### Point defects in crystals that contain antimony: maximum shift of a host atom and outward shift of the neighbours

The table below lists maximum shift of a host atom and outward shift of the neighbours for 9 point defects in crystals that contain antimony. All values were calculated with PET-OMAD-S in UPET 0.3.1.

| crystal | crystal structure | defect | max. shift of a host atom (Å) | mean outward shift of neighbours (Å) |
|---|---|---|---|---|
| In2SbAs | P-4m2 | In vacancy, cell of 31 atoms | 0.639 | -0.464 |
| Ga2SbP | P-4m2 | Sb vacancy, +1% biaxial strain in the (001) plane, cell of 31 atoms | 0.678 | -0.455 |
| AlGa2InSb4 | Pmm2 | Ga vacancy (site 2 of 2), −1.6% biaxial strain in the (001) plane, cell of 31 atoms | 0.501 | -0.420 |
| Ga4Sb3P | P-43m | Ga vacancy, cell of 31 atoms | 0.432 | -0.342 |
| Ga2InSbAs2 | Imm2 | Ga vacancy, −1% biaxial strain in the (001) plane, cell of 29 atoms | 0.593 | -0.330 |
| Ga3SbP2 | P3m1 | P vacancy (site 2 of 2), cell of 23 atoms | 0.487 | -0.236 |
| La5Sb3 | P6_3/mcm | Sb vacancy, cell of 31 atoms | 0.349 | -0.005 |
| Al3SbAs2 | Imm2 | As-on-Al antisite (next to 2 As and 2 Sb), cell of 30 atoms | 0.125 | 0.084 |
| Ga3SbAsP | P3m1 | Sb-on-As antisite, cell of 24 atoms | 0.195 | 0.114 |

Outward shift of the neighbours and maximum shift of a host atom mostly move in opposite directions. Where the outward shift of the neighbours is larger, the maximum shift of a host atom is usually smaller. The Sb vacancy in Ga2SbP is one case that doesn't fit. Its outward shift of the neighbours of -0.455 Å is larger than the -0.464 Å of the In vacancy in In2SbAs. Its maximum shift of a host atom of 0.678 Å is larger than the 0.639 Å of the In vacancy in In2SbAs. The Sb vacancy in Ga2SbP comes out with the largest maximum shift of a host atom, 0.678 Å. At the other end is the As-on-Al antisite in Al3SbAs2, with 0.125 Å.